### How crystals of space group R-3m compare: band gaps

GPAW 26.7.0 was used to compute the band gaps of 12 crystals of space group R-3m with MS2. The table collects the results. The structures themselves were not relaxed here. That was done before, with PBEsol. The mean atomic mass is simply worked out from the chemical formula, not from the calculations.

```
crystal	mean atomic mass (u)	band gap (eV)
NaInH4	23.64	0.15
ScAlN2	24.99	1.12
CuScO2	35.12	2.21
Mg2Ga3InO8	35.76	2.92
LiYS2	39.99	2.25
NaYS2	44.00	2.69
ScInN2	46.95	2.25
KYS2	48.03	2.72
RbYS2	59.62	2.69
Ga2TeS	74.78	0.00
MgSnSe2	75.24	0.45
ZnSnSe2	85.51	0.00
```

Going down a group gives no clear trend in the band gap here: LiYS2 2.25 eV, NaYS2 2.69 eV, KYS2 2.72 eV, RbYS2 2.69 eV. Knowing the band gap of a crystal in this table tells you little about its mean atomic mass. Split the table in two. The 4 crystals that contain yttrium average 2.59 eV in band gap, the rest 1.14 eV.